Films with (001) faces: ionisation energy and surface energy

This table gives ionisation energy and surface energy for 15 films with (001) faces. They were computed in the unnamed plane-wave code at the PBE level.

| crystal | crystal structure | film | ionisation energy (eV) | surface energy (J/m²) |
|---|---|---|---|---|
| KSbSe2(001) | P2/c | 6.3 Å | 4.86 | 0.106 |
| WPbO4(001) | I4_1/a | 9.2 Å | 7.26 | 0.257 |
| RbBiO2(001) | C2/c | 10.1 Å | 4.34 | 0.246 |
| MnMoO4(001) | P2/c | 9.9 Å | 5.63 | 0.604 |
| Mg2ZnO3(001) | Immm | 18.2 Å | 4.39 | 1.987 |
| LiBr(001) | rock salt | 8.3 Å | 6.60 | 0.104 |
| CdAs(001) | Pbca | 4.1 Å | 4.56 | 0.343 |
| SrMoO4(001) | I4_1/a | 12.2 Å | 7.17 | 0.378 |
| MgTe(001) | rock salt | 11.9 Å | 5.05 | 0.206 |
| PbSe(001) | rock salt | 15.6 Å | 4.54 | 0.188 |
| MgGeO3(001) | C2/m | 11.5 Å | 6.29 | 1.206 |
| SiGeO4(001) | P2_1 | 21.4 Å | 8.08 | 1.407 |
| MgSiO3(001) | C2/m | 11.1 Å | 6.07 | 1.440 |
| RbF(001) | rock salt | 17.2 Å | 5.68 | 0.146 |
| BaF2(001) | Pnma | 16.0 Å | 6.81 | 0.362 |

Mg2ZnO3(001) has the highest surface energy, 1.987 J/m², while LiBr(001) has the lowest, 0.104 J/m². Within this table, the surface energy does not follow the ionisation energy in any clear way. At nearly equal ionisation energy, 4.34 eV for RbBiO2(001) and 4.39 eV for Mg2ZnO3(001), the two crystals differ clearly in surface energy, with 0.246 J/m² and 1.987 J/m².